The workflow computed formation energy and band gap for 9 crystals that contain oxygen. It used PBE as the method and Quantum ESPRESSO as the program. The results are collected in the following table. Unlike the other values, the mean atomic mass requires no calculation. The formula determines it.

| crystal | structure | formation energy (eV/atom) | mean atomic mass (u) | band gap (eV) |
|---|---|---|---|---|
| Mn2Co4NiPdO8 | C2/m | -0.92 | 39.92 | 0.0 |
| KSbSO2 | P4mm | -1.03 | 44.98 | 0.0 |
| Sr2RuSnO6 | I4/m | -1.94 | 49.10 | 0.0 |
| BaMgSe2O7 | Ama2 | -1.48 | 39.23 | 0.4 |
| TaVO4 | P2_1 | -2.55 | 49.31 | 0.4 |
| Ba3SrNb2O9 | P6_3/mmc | -2.91 | 55.29 | 3.4 |
| Li5TaO5 | C2/m | -2.35 | 26.88 | 3.8 |
| LuClO | P4/nmm | -3.11 | 75.47 | 4.8 |
| LiAlO2 | R3m | -2.61 | 16.48 | 5.4 |

As a rule, the formation energy is lower in crystals whose band gap is larger. Compare BaMgSe2O7 with Sr2RuSnO6. The band gap is 0.4 eV for BaMgSe2O7 and 0.0 eV for Sr2RuSnO6, so it is larger for BaMgSe2O7. The formation energy is -1.48 eV/atom for BaMgSe2O7 and -1.94 eV/atom for Sr2RuSnO6, which is higher for BaMgSe2O7. Calculations with PBE usually underestimate band gaps compared with measurements.